# Films that contain platinum compared by surface energy and mean nearest-neighbour distance

The table lists the surface energy and mean nearest-neighbour distance of 9 films that contain platinum, calculated with SevenNet-0 in SevenNet.

\begin{tabular}{lrrrr}
\hline
crystal & crystal structure & film & surface energy (J/m²) & mean nearest-neighbour distance (Å) \\
\hline
Cs2PtBr6(110) & Fm-3m & 11.3 Å & 0.075 & 2.80 \\
PtBi(10-10) & NiAs type & 11.3 Å & 0.460 & 2.82 \\
Al6CuPt2(100) & I4/mmm & 6.2 Å & 1.101 & 2.50 \\
ZrPtGe(110) & half-Heusler & 8.7 Å & 1.282 & 2.63 \\
Cu3AgPt(11-20) & R3m & 8.2 Å & 1.346 & 2.54 \\
FePt(110) & P4/mmm & 7.6 Å & 1.499 & 2.57 \\
Fe2NiPt3(001) & P2/m & 6.6 Å & 1.527 & 2.60 \\
Fe3Ni2Pt(100) & Cmmm & 7.3 Å & 1.750 & 2.47 \\
VNiPt(010) & Imm2 & 3.7 Å & 2.323 & 2.44 \\
\hline
\end{tabular}

As a tendency, the surface energy is lower where the mean nearest-neighbour distance is larger. An exception: Fe2NiPt3(001) has a larger mean nearest-neighbour distance than Al6CuPt2(100) (2.60 Å against 2.50 Å), and still its surface energy of 1.527 J/m² is higher than that of Al6CuPt2(100), 1.101 J/m². The surface energy ranges from 0.075 J/m² for Cs2PtBr6(110) to 2.323 J/m² for VNiPt(010). Split the table: 3 crystals contain nickel, with a mean surface energy of 1.867 J/m². The others average 0.961 J/m².